What follows is a table of density and band gap for 7 crystals that contain tellurium, computed with PBE in the unnamed plane-wave code. Keep in mind that PBE tends to overestimate volumes a little, which makes the densities slightly too low.

| crystal | structure | density (g/cm³) | band gap (eV) |
|---|---|---|---|
| AlAgTe2 | I-42d | 5.153 | 1.04 |
| MnCdTe2 | R3m | 5.155 | 0.41 |
| Zn2Cd2TeSe3 | Pmm2 | 5.343 | 0.39 |
| GeBiSbTe4 | P2 | 6.346 | 0.00 |
| Zr6NiTe2 | P-62m | 7.450 | 0.00 |
| Hf2Ge2TeO | P4mm | 9.613 | 0.00 |
| InMo3Te3 | P6_3/m | 7.044 | 0.00 |

On the whole, the density goes down as the band gap goes up: where the band gap is larger, the density is mostly lower. The density is highest for Hf2Ge2TeO (9.613 g/cm³) and lowest for AlAgTe2 (5.153 g/cm³).